Maximum atomic spin moment and maximum gap near the Fermi level across a set of point defects in crystals that contain hafnium

The table lists maximum atomic spin moment and maximum gap near the Fermi level for 10 point defects in crystals that contain hafnium. All values were calculated with LDA in SIESTA 5.4.2. The structures used here come from a prior relaxation with PBE.

| crystal | crystal structure | defect | max. spin moment of an atom (μB) | max. gap near the Fermi level (eV) |
|---|---|---|---|---|
| Li2HfF6 | P-31m | Li vacancy, cell of 26 atoms | 0.1 | 7.33 |
| HfGeO4 | I4_1/a | Al-doped, cell of 24 atoms | 0.1 | 3.87 |
| HfO2 | P4_2/nmc | Hf vacancy, +1% biaxial strain in the (001) plane, cell of 23 atoms | 0.6 | 3.53 |
| ZrHf3O8 | Pmm2 | Hf vacancy (site 1 of 2), cell of 23 atoms | 0.7 | 3.50 |
| ZrHfGe2O8 | I-4 | Ge vacancy (site 1 of 2), cell of 23 atoms | 0.7 | 3.24 |
| Zr3HfO8 | P-42m | Zr vacancy (site 2 of 2), cell of 23 atoms | 0.7 | 3.13 |
| ZrHfO4 | P-4m2 | Hf vacancy, cell of 23 atoms | 0.7 | 3.05 |
| HfSiO4 | I4_1/amd | Sb-doped, cell of 48 atoms | 0.3 | 2.38 |
| Ba2HfTiO6 | Amm2 | 16.7% N | 0.8 | 1.62 |
| HfNCl | – | V-doped, sheet, cell of 24 atoms | 0.9 | 1.57 |

In this table, a larger maximum atomic spin moment tends to go with a smaller maximum gap near the Fermi level. The tendency has exceptions. The Hf vacancy in ZrHf3O8 and Sb-doped HfSiO4 are an example of an exception. Although the maximum atomic spin moment of the Hf vacancy in ZrHf3O8 is larger, at 0.7 μB against 0.3 μB, its maximum gap near the Fermi level is larger, at 3.50 eV against 2.38 eV.